**Values of density and volume per atom in crystals of space group Pmn2_1**

The table lists the density and volume per atom of 20 crystals of space group Pmn2_1. All values come from calculations with PBE in GPAW 26.7.0.

```
crystal    density (g/cm³)  volume per atom (Å³)
SrCaH4                2.72                 13.40
SrMgB8                3.31                  9.94
MgZnTe2               4.50                 31.81
ScNbSi2               4.87                 16.55
ZnCdO2                6.08                 14.33
Al2NiRu               6.32                 14.03
ScNbGe2               6.61                 17.78
Ag8SnSe6              6.70                 24.04
ScNbSn2               7.07                 22.04
Ru2B3C                7.67                  8.90
InNiCuSn              8.32                 17.74
CoAgSn2               8.39                 20.00
HfTiGe2               8.87                 17.40
TaNiSi2               9.12                 13.47
NiIrSi2               9.40                 13.56
HfTiN                 9.47                 14.05
NiCuPdSn              9.84                 14.66
OsSnS                10.22                 18.47
Hf2TiNbN4            10.44                 11.01
OsSnTe               10.84                 22.30
```

OsSnTe shows the highest density in the table, at 10.84 g/cm³, while SrCaH4 shows the lowest density, at 2.72 g/cm³. No clear pattern connects the volumes per atom in this table with the densities. To obtain the density in g/cm³, one divides the mean atomic mass in u by the volume per atom in Å³ and multiplies the result by 1.6605. The density climbs steadily along ScNbSi2 4.87 g/cm³, ScNbGe2 6.61 g/cm³, ScNbSn2 7.07 g/cm³, where a single element descends its group. With volumes per atom of 22.04 Å³ and 22.30 Å³, ScNbSn2 and OsSnTe are close in volume per atom. Their densities, 7.07 g/cm³ and 10.84 g/cm³, are not. Among the crystals that contain hafnium, 3 in number, the density averages 9.59 g/cm³. Among the rest it averages 7.18 g/cm³.